## On the formation energy, minimum direct gap, mean nearest-neighbour distance and density of crystals of space group R3m

Calculations with r2SCAN in the unnamed code were made for 12 crystals of space group R3m, and the formation energy, minimum direct gap, mean nearest-neighbour distance and density obtained from them are listed below.

| crystal | formation energy (eV/atom) | minimum direct gap (eV) | mean nearest-neighbour distance (Å) | density (g/cm³) |
|---|---|---|---|---|
| In5AsP4 | -0.375 | 0.7 | 2.56 | 4.882 |
| HgCdTe2 | -0.379 | 0.2 | 2.84 | 6.667 |
| AlIn4As5 | -0.420 | 0.4 | 2.58 | 5.234 |
| Ga7As5P2 | -0.471 | 1.2 | 2.41 | 4.983 |
| Al4HgAs4Se | -0.565 | 1.5 | 2.46 | 4.769 |
| LiInTe2 | -0.717 | 0.4 | 2.73 | 4.725 |
| Zn3BeSeS3 | -0.984 | 2.9 | 2.23 | 4.172 |
| Al3GaInN5 | -1.033 | 1.5 | 1.92 | 4.806 |
| Zr4SeS7 | -1.785 | 0.7 | 2.58 | 3.819 |
| CsLiTaNbO6 | -2.639 | 3.3 | 2.00 | 6.224 |
| Si3GeO8 | -2.642 | 5.5 | 1.61 | 2.217 |
| BaSrTi2O6 | -3.426 | 2.6 | 2.05 | 5.540 |

The highest formation energy in the table was that of In5AsP4, -0.375 eV/atom, and the lowest was that of BaSrTi2O6, -3.426 eV/atom. In most cases, a crystal with a higher formation energy than another had a smaller minimum direct gap. This did not hold for Al4HgAs4Se and Zr4SeS7. The formation energy of Al4HgAs4Se was higher (-0.565 eV/atom against -1.785 eV/atom), while its minimum direct gap was larger (1.5 eV against 0.7 eV). The crystals CsLiTaNbO6 and Si3GeO8 had nearly the same formation energy, -2.639 eV/atom and -2.642 eV/atom, but clearly different values of the minimum direct gap: 3.3 eV and 5.5 eV.